## Density, volume per atom and density of states near the Fermi level of crystals of space group Pmmm

This table covers 8 crystals of space group Pmmm. For each crystal it gives density, volume per atom and density of states near the Fermi level. The values come from PBE calculations run in CP2K.

| crystal | density (g/cm³) | volume per atom (Å³) | DOS within 0.2 eV of the Fermi level (states/eV per atom) |
|---|---|---|---|
| TaCoRuMo | 12.6 | 14.4 | 1.08 |
| BaCaGa4 | 4.7 | 27.1 | 0.48 |
| Zn4Cu2AuRh | 10.1 | 14.1 | 0.35 |
| Hf2VMoSi4 | 8.2 | 15.6 | 0.79 |
| CuPt3 | 18.0 | 14.9 | 1.40 |
| TiCoPtRu | 12.2 | 13.7 | 1.01 |
| NaLaSi4 | 3.5 | 21.6 | 0.51 |
| TaNb3P4 | 7.4 | 16.3 | 0.72 |

As a rule, the density is lower in crystals whose volume per atom is larger. The tendency does not hold for every pair. For CuPt3, the volume per atom is larger than for Zn4Cu2AuRh (14.9 Å³ and 14.1 Å³), but the density is higher (18.0 g/cm³ and 10.1 g/cm³). Although the atoms of CuPt3 take up more room than those of Zn4Cu2AuRh, CuPt3 has the higher density. This follows from its heavier atoms, with a mean atomic mass of 162.2 u against 86.1 u. The density ranges from 3.5 g/cm³ for NaLaSi4 to 18.0 g/cm³ for CuPt3.